### The electron affinity and band gap of sheets that contain bismuth

Here we collect 9 sheets that contain bismuth and list their electron affinity and band gap. All values were calculated with PBE+D3, using GPAW 26.7.0. The crystal structures were relaxed beforehand with a different method, PBE+D3(BJ).

\begin{tabular}{lrrr}
\hline
crystal & form & electron affinity (eV) & band gap (eV) \\
\hline
BiSbI6 & single layer & 3.9 & 2.31 \\
BiSbTe3 & 3 layers & 4.1 & 0.39 \\
Bi2Sb2Te5Se & single layer & 4.1 & 0.81 \\
Bi3SbTe6 & 2 layers & 4.2 & 0.56 \\
BiSb3Te5Se & single layer & 4.3 & 0.67 \\
BiSb3Te6 & 2 layers & 4.3 & 0.42 \\
LiBiCl4 & 3 layers & 4.4 & 2.82 \\
BiSbTeSe2 & single layer & 4.4 & 0.96 \\
Bi2Se3 & 3 layers & 5.1 & 0.38 \\
\hline
\end{tabular}

In this table there is no clear relation between electron affinity and band gap. The mean band gap is 0.64 eV for the 6 crystals that contain tellurium and 1.84 eV for all the others.